# Computed outward shift of the neighbours and maximum shift of a host atom for a set of point defects in crystals that contain silver

Calculations with PBEsol in the unnamed code gave the outward shift of the neighbours and maximum shift of a host atom of the 10 point defects in crystals that contain silver shown below.

| crystal | crystal structure | defect | mean outward shift of neighbours (Å) | max. shift of a host atom (Å) |
|---|---|---|---|---|
| CeYAg2Se4 | C2/m | Ce vacancy, cell of 31 atoms | -0.122 | 1.0 |
| Ca2In8Ag | P4/mmm | In vacancy (site 1 of 3), cell of 32 atoms | -0.043 | 0.1 |
| BaAgBi | P6_3/mmc | Ba vacancy, cell of 23 atoms | -0.038 | 0.1 |
| Rb4FeAgF8 | C2/m | Ag-on-Rb antisite (site 2 of 2), cell of 28 atoms | -0.020 | 0.7 |
| Ag6TeO6 | R-3 | Ag vacancy, cell of 25 atoms | -0.014 | 0.7 |
| MgAg2GeTe4 | I-42m | Ge-on-Mg antisite, cell of 32 atoms | -0.011 | 0.0 |
| InAg4 | P-6m2 | In vacancy, cell of 39 atoms | 0.006 | 0.9 |
| ScZrAgSe4 | Imma | Sc vacancy, cell of 27 atoms | 0.016 | 0.2 |
| CrAg2O2 | P-3m1 | Ag-on-Cr antisite, cell of 35 atoms | 0.329 | 0.3 |
| Ag2BiO3 | Pc | Bi vacancy (site 2 of 2), cell of 23 atoms | 0.545 | 1.2 |

The outward shift of the neighbours ranges from -0.122 Å for the Ce vacancy in CeYAg2Se4 to 0.545 Å for the Bi vacancy in Ag2BiO3. Sorting by maximum shift of a host atom gives no consistent order in outward shift of the neighbours. For the 3 entries that contain oxygen, the mean outward shift of the neighbours comes to 0.287 Å. For the rest it is -0.030 Å.